**Results for crystals of three elements: maximum zone-centre phonon frequency without LO shift, Drude plasma energy and density of states near the Fermi level**

We calculated the maximum zone-centre phonon frequency without LO shift, Drude plasma energy and density of states near the Fermi level of 7 crystals of three elements with PBEsol, using VASP. The results are collected in the table.

| crystal | max. phonon at Γ, no LO shift (cm⁻¹) | Drude plasma energy (eV) | DOS within 0.2 eV of the Fermi level (states/eV per atom) |
|---|---|---|---|
| SrGa2Au3 (P6/mmm) | 196.84 | 5.56 | 0.44 |
| InNiAu2 (I-4m2) | 167.95 | 6.32 | 0.48 |
| HfNiSi4 (R-3m) | 416.86 | 3.49 | 0.32 |
| AlCuPt2 (P3m1) | 368.13 | 5.61 | 0.38 |
| ZrNi4Cu (F-43m) | 407.78 | 3.65 | 0.62 |
| TaVSi (P3m1) | 412.03 | 4.39 | 0.61 |
| SrCu2Ge2 (I4/mmm) | 213.83 | 5.86 | 0.31 |

At the top of the range for Drude plasma energy was InNiAu2 with 6.32 eV. At the bottom was HfNiSi4 with 3.49 eV. On the whole, the Drude plasma energy tended to be lower where the maximum zone-centre phonon frequency without LO shift was higher. The trend did not hold for AlCuPt2 and SrGa2Au3: AlCuPt2 had the higher maximum zone-centre phonon frequency without LO shift (368.13 cm⁻¹, against 196.84 cm⁻¹ for SrGa2Au3), but its Drude plasma energy, 5.61 eV, was higher than that of SrGa2Au3, 5.56 eV.